Results for crystals that contain tungsten: maximum zone-centre phonon frequency without LO shift and minimum optical phonon frequency

We consider 13 crystals that contain tungsten. Their maximum zone-centre phonon frequency without LO shift and minimum optical phonon frequency were computed in UPET 0.3.1 at the PET-OMAD-S level and are listed below. Unlike the other columns, the mean atomic mass requires no calculation. The formula determines it.

```json
[
  {"crystal": "TaWMo2", "structure": "P2/m", "max. phonon at Γ, no LO shift (cm⁻¹)": 237.6, "min. optical phonon at Γ (cm⁻¹)": 135.07, "mean atomic mass (u)": 139.2},
  {"crystal": "HfTi2WSi4", "structure": "Pm", "max. phonon at Γ, no LO shift (cm⁻¹)": 439.5, "min. optical phonon at Γ (cm⁻¹)": 123.44, "mean atomic mass (u)": 71.3},
  {"crystal": "WMo7N8", "structure": "P3m1", "max. phonon at Γ, no LO shift (cm⁻¹)": 646.5, "min. optical phonon at Γ (cm⁻¹)": -100.02, "mean atomic mass (u)": 60.5},
  {"crystal": "NbWSi4", "structure": "Cmmm", "max. phonon at Γ, no LO shift (cm⁻¹)": 372.3, "min. optical phonon at Γ (cm⁻¹)": 175.91, "mean atomic mass (u)": 64.8},
  {"crystal": "HfWSiGe", "structure": "Pmmm", "max. phonon at Γ, no LO shift (cm⁻¹)": 295.7, "min. optical phonon at Γ (cm⁻¹)": -101.02, "mean atomic mass (u)": 115.8},
  {"crystal": "TaW", "structure": "Cmmm", "max. phonon at Γ, no LO shift (cm⁻¹)": 192.7, "min. optical phonon at Γ (cm⁻¹)": 124.98, "mean atomic mass (u)": 182.4},
  {"crystal": "TiVW2N2", "structure": "Imm2", "max. phonon at Γ, no LO shift (cm⁻¹)": 675.3, "min. optical phonon at Γ (cm⁻¹)": 128.23, "mean atomic mass (u)": 82.4},
  {"crystal": "FeW2B2", "structure": "Immm", "max. phonon at Γ, no LO shift (cm⁻¹)": 637.4, "min. optical phonon at Γ (cm⁻¹)": 172.34, "mean atomic mass (u)": 89.0},
  {"crystal": "TaWGe2", "structure": "R-3m", "max. phonon at Γ, no LO shift (cm⁻¹)": 246.3, "min. optical phonon at Γ (cm⁻¹)": -58.38, "mean atomic mass (u)": 127.5},
  {"crystal": "WSiN2", "structure": "P3m1", "max. phonon at Γ, no LO shift (cm⁻¹)": 992.4, "min. optical phonon at Γ (cm⁻¹)": 152.39, "mean atomic mass (u)": 60.0},
  {"crystal": "MgZnW2O6", "structure": "R3", "max. phonon at Γ, no LO shift (cm⁻¹)": 734.2, "min. optical phonon at Γ (cm⁻¹)": -151.51, "mean atomic mass (u)": 55.3},
  {"crystal": "LiAlW2O8", "structure": "P2", "max. phonon at Γ, no LO shift (cm⁻¹)": 920.1, "min. optical phonon at Γ (cm⁻¹)": 101.73, "mean atomic mass (u)": 44.1},
  {"crystal": "Ta2WCN2", "structure": "Amm2", "max. phonon at Γ, no LO shift (cm⁻¹)": 748.0, "min. optical phonon at Γ (cm⁻¹)": 157.94, "mean atomic mass (u)": 97.6}
]
```

The maximum zone-centre phonon frequency without LO shift reaches its maximum for WSiN2 and its minimum for TaW. The two values are 992.4 cm⁻¹ and 192.7 cm⁻¹. The mean atomic mass and the maximum zone-centre phonon frequency without LO shift tend to move in opposite directions. Where the mean atomic mass is higher, the maximum zone-centre phonon frequency without LO shift is mostly lower.

Not every pair follows this. Ta2WCN2 has a mean atomic mass of 97.6 u, and NbWSi4 one of 64.8 u. The maximum zone-centre phonon frequency without LO shift of Ta2WCN2 is higher, however, at 748.0 cm⁻¹ compared with 372.3 cm⁻¹. The 4 crystals that contain nitrogen have a mean maximum zone-centre phonon frequency without LO shift of 765.5 cm⁻¹. For the others, the mean is 452.9 cm⁻¹. The crystals WMo7N8 and WSiN2 have almost equal mean atomic mass (60.5 u and 60.0 u). Yet their maximum zone-centre phonon frequency without LO shift is clearly different (646.5 cm⁻¹ and 992.4 cm⁻¹). In the table, a negative phonon frequency stands for an imaginary frequency. An imaginary frequency means that the structure is not stable in this form.